Below are minimum direct gap, mean nearest-neighbour distance, formation energy and effective electron mass of 11 crystals that contain sulfur. The values come from r2SCAN+D3(BJ) calculations run in GPAW 26.7.0.

```
crystal     structure  minimum direct gap (eV)  mean nearest-neighbour distance (Å)  formation energy (eV/atom)  electron mass (mₑ)
SO2              Aea2                     3.57                               1.4464                       -1.06                2.47
Al2SeS          P-6m2                     2.72                               2.3771                       -0.93                0.51
As4TeSeS4        Imm2                     1.85                               2.3325                       -0.03                0.73
Si3GeS8         I-42m                     1.80                               2.1554                       -0.69                0.59
MgCd3Se2S2       Cmm2                     1.77                               2.5126                       -0.98                0.17
W2Se3S             Cm                     1.58                               2.4641                       -0.72                0.55
PtSnSe2S2        P2/m                     1.39                               2.4681                       -0.52                0.56
ZrPtSe2S2          Pm                     0.90                               2.4681                       -1.04                0.39
GaTlS2           P3m1                     0.80                               2.4675                       -0.52                0.14
CuBiSCl2         Cmcm                     0.78                               2.5463                       -0.79                0.46
WMoSe2S2        P-6m2                     0.65                               2.4662                       -0.84                0.60
```

Crystals with a larger effective electron mass mostly have a smaller mean nearest-neighbour distance. An exception: CuBiSCl2 has a larger effective electron mass than GaTlS2 (0.46 mₑ, 0.14 mₑ), while its mean nearest-neighbour distance of 2.5463 Å is larger than the 2.4675 Å of GaTlS2. Mean nearest-neighbour distance is largest for CuBiSCl2, at 2.5463 Å, and smallest for SO2, at 1.4464 Å.